This table collects calculated minimum direct gap, electron affinity and ionisation energy for 13 films that contain fluorine, obtained with PBE in CP2K 2026.2. The calculations used crystal structures that had been relaxed beforehand with PBEsol.

| crystal | crystal structure | film | minimum direct gap (eV) | electron affinity (eV) | ionisation energy (eV) |
|---|---|---|---|---|---|
| BaZnAsF(100) | P4/nmm | 8.4 Å | 1.058 | 2.56 | 3.622 |
| BaLiTeF(100) | P4/nmm | 8.9 Å | 1.968 | 1.88 | 3.845 |
| ZnCdNF(11-20) | P3m1 | 6.8 Å | 0.238 | 4.72 | 4.895 |
| CsReN2F2(001) | C2/c | 6.1 Å | 1.761 | 3.62 | 5.380 |
| SrPbF4(11-20) | R-3m | 6.2 Å | 4.586 | 1.23 | 5.639 |
| SrBrF(100) | P4/nmm | 10.5 Å | 4.319 | 1.60 | 5.915 |
| RbLiF2(001) | C2/c | 3.9 Å | 5.050 | 0.97 | 6.021 |
| BaSrI2F2(010) | P2_1/m | 4.6 Å | 4.547 | 1.85 | 6.307 |
| LiF(110) | rock salt | 4.3 Å | 5.871 | 1.11 | 6.960 |
| CsRbNiF6(110) | F-43m | 12.3 Å | 1.585 | 5.90 | 7.485 |
| Rb2NiF6(110) | Fm-3m | 8.9 Å | 1.509 | 6.28 | 7.791 |
| LuF3(10-10) | P-3m1 | 10.1 Å | 6.564 | 2.16 | 8.726 |
| GaF3(10-10) | R-3c | 5.7 Å | 3.776 | 5.95 | 9.728 |

As a tendency, the electron affinity decreases as the minimum direct gap increases, so crystals with a larger minimum direct gap mostly show a smaller electron affinity. Compared with BaZnAsF(100), GaF3(10-10) has a larger minimum direct gap (3.776 eV against 1.058 eV) but a larger electron affinity (5.95 eV against 2.56 eV), which runs against the trend.

The comparison of LuF3(10-10) and SrPbF4(11-20) gives one more exception. For LuF3(10-10), the minimum direct gap is 6.564 eV and the electron affinity is 2.16 eV, while for SrPbF4(11-20) they are 4.586 eV and 1.23 eV, so here the larger minimum direct gap comes with an electron affinity that is larger. The minimum direct gap of LuF3(10-10), 6.564 eV, is the largest value in the table, and that of ZnCdNF(11-20), 0.238 eV, is the smallest.